The table lists the bulk modulus, longitudinal speed of sound, formation energy and transverse speed of sound of 8 crystals of space group Pmmn, as calculated with MACE-MPA-0 in MACE.

```json
[
  {"crystal": "LiSbSe2", "bulk modulus (GPa)": 30.8, "longitudinal speed of sound (km/s)": 3.32, "formation energy (eV/atom)": -0.6384, "transverse speed of sound (km/s)": 1.913},
  {"crystal": "Gd4BiSbO4", "bulk modulus (GPa)": 74.0, "longitudinal speed of sound (km/s)": 3.78, "formation energy (eV/atom)": -2.7567, "transverse speed of sound (km/s)": 1.994},
  {"crystal": "RbNaO2", "bulk modulus (GPa)": 31.9, "longitudinal speed of sound (km/s)": 3.94, "formation energy (eV/atom)": -1.1082, "transverse speed of sound (km/s)": 2.022},
  {"crystal": "FePd3", "bulk modulus (GPa)": 165.0, "longitudinal speed of sound (km/s)": 4.69, "formation energy (eV/atom)": -0.0931, "transverse speed of sound (km/s)": 2.182},
  {"crystal": "MgCdO2", "bulk modulus (GPa)": 132.5, "longitudinal speed of sound (km/s)": 6.00, "formation energy (eV/atom)": -1.9345, "transverse speed of sound (km/s)": 3.228},
  {"crystal": "HfVN2", "bulk modulus (GPa)": 231.9, "longitudinal speed of sound (km/s)": 6.07, "formation energy (eV/atom)": -1.3380, "transverse speed of sound (km/s)": 3.312},
  {"crystal": "CrNi3", "bulk modulus (GPa)": 200.6, "longitudinal speed of sound (km/s)": 6.27, "formation energy (eV/atom)": -0.0099, "transverse speed of sound (km/s)": 3.440},
  {"crystal": "SiGeSn2O8", "bulk modulus (GPa)": 192.0, "longitudinal speed of sound (km/s)": 7.34, "formation energy (eV/atom)": -1.9695, "transverse speed of sound (km/s)": 4.062}
]
```

The crystals are ranked identically by transverse speed of sound and by longitudinal speed of sound.